For 15 crystals that contain aluminium, the following table gives the band gaps as calculated with WC in FLEUR. A relaxation with PBEsol provides the crystal structures used here. The mean atomic mass is given by the formula and is not a calculated result.

```json
[
  {"crystal": "Al4Co3", "structure": "Cm", "band gap (eV)": 0.00, "mean atomic mass (u)": 41},
  {"crystal": "AlGaInSb3", "structure": "P3m1", "band gap (eV)": 0.00, "mean atomic mass (u)": 96},
  {"crystal": "AlGa2Ag3O6", "structure": "C2/m", "band gap (eV)": 0.97, "mean atomic mass (u)": 49},
  {"crystal": "Al2GaAsP2", "structure": "Imm2", "band gap (eV)": 1.34, "mean atomic mass (u)": 43},
  {"crystal": "Al8NiCuMo2", "structure": "P4/mmm", "band gap (eV)": 0.00, "mean atomic mass (u)": 44},
  {"crystal": "YScAlN3", "structure": "C2/m", "band gap (eV)": 0.27, "mean atomic mass (u)": 34},
  {"crystal": "AlFeCo2", "structure": "Heusler", "band gap (eV)": 0.00, "mean atomic mass (u)": 50},
  {"crystal": "YAlO3", "structure": "R-3", "band gap (eV)": 4.76, "mean atomic mass (u)": 33},
  {"crystal": "Al4CoPtRu2", "structure": "P4/mmm", "band gap (eV)": 0.00, "mean atomic mass (u)": 71},
  {"crystal": "TiAl5", "structure": "P-3m1", "band gap (eV)": 0.00, "mean atomic mass (u)": 30},
  {"crystal": "AlGaInSb3", "structure": "Imm2", "band gap (eV)": 0.15, "mean atomic mass (u)": 96},
  {"crystal": "AlBAs2", "structure": "R3m", "band gap (eV)": 0.36, "mean atomic mass (u)": 47},
  {"crystal": "AlGaInAs3", "structure": "Imm2", "band gap (eV)": 0.40, "mean atomic mass (u)": 73},
  {"crystal": "Al3CoNiCu", "structure": "Pm", "band gap (eV)": 0.00, "mean atomic mass (u)": 44},
  {"crystal": "AlGaInP3", "structure": "Imm2", "band gap (eV)": 1.40, "mean atomic mass (u)": 51}
]
```

Across the table, the band gap gives no clear indication of the mean atomic mass. The series AlGaInP3 1.40 eV, AlGaInAs3 0.40 eV, AlGaInSb3 (Imm2) 0.15 eV replaces one element by the next one down its group, and the band gap decreases at every step. WC tends to give band gaps below the measured values.